## Density of states near the Fermi level and net spin moment per atom of single layers

For this part of the report we calculated the density of states near the Fermi level and net spin moment per atom of 12 single layers using PBE in VASP, and the results are collected in the table. The structures we used were relaxed beforehand with a different method, PBEsol.

```
crystal     DOS within 0.2 eV of the Fermi level (states/eV per atom)  net moment per atom (μB)
FeBr2                                                           0.845                       1.3
Mn2P2Te3S3                                                      0.356                       0.9
Mn2SbPSe6                                                       0.348                       0.8
CrTe2                                                           0.580                       0.8
VSeS                                                            0.365                       0.3
HfVTe4                                                          0.508                       0.2
TiVTe4                                                          0.554                       0.2
HfVSe4                                                          0.424                       0.2
Fe2SbPSe6                                                       0.834                       0.2
HfVS4                                                           0.444                       0.2
VBiSb2Br2                                                       0.627                       0.1
MnGeP2Te6                                                       0.535                       0.1
```

The density of states near the Fermi level ranges from 0.348 states/eV per atom for Mn2SbPSe6 up to 0.845 states/eV per atom for FeBr2. We looked for a link between the net spin moment per atom and the density of states near the Fermi level, but in this table there is no clear one. On average, the density of states near the Fermi level is 0.388 states/eV per atom for the 3 crystals that contain sulfur and 0.584 states/eV per atom for the rest.